**Calculated mean nearest-neighbour distance and band gap of crystals that contain sulfur**

Each row is one of 9 crystals that contain sulfur, and the columns give its mean nearest-neighbour distance and band gap as calculated with PBEsol using Quantum ESPRESSO 7.5.

| crystal | mean nearest-neighbour distance (Å) | band gap (eV) |
|---|---|---|
| TiWSeS (P3m1) | 2.4549 | 0.0 |
| Hg5TeSeS3 (R3m) | 2.5892 | 0.0 |
| K2SnAs2S6 (P-3) | 2.4673 | 1.2 |
| Mn3RuS8 (R-3) | 2.2560 | 0.0 |
| Cd3GeS4 (R3m) | 2.5642 | 0.0 |
| LaS (NiAs type) | 2.9351 | 0.0 |
| CuS (R3m) | 2.2117 | 0.0 |
| NaLi2CuS2 (P-6m2) | 2.5531 | 0.5 |
| Hg4Se3S (P-43m) | 2.5973 | 0.0 |

There is no clear tendency between band gap and mean nearest-neighbour distance among these crystals. Start with the extremes: the mean nearest-neighbour distance is largest for LaS, at 2.9351 Å, and smallest for CuS, at 2.2117 Å. These calculations say nothing about whether each crystal can actually be made. Some exist only on paper.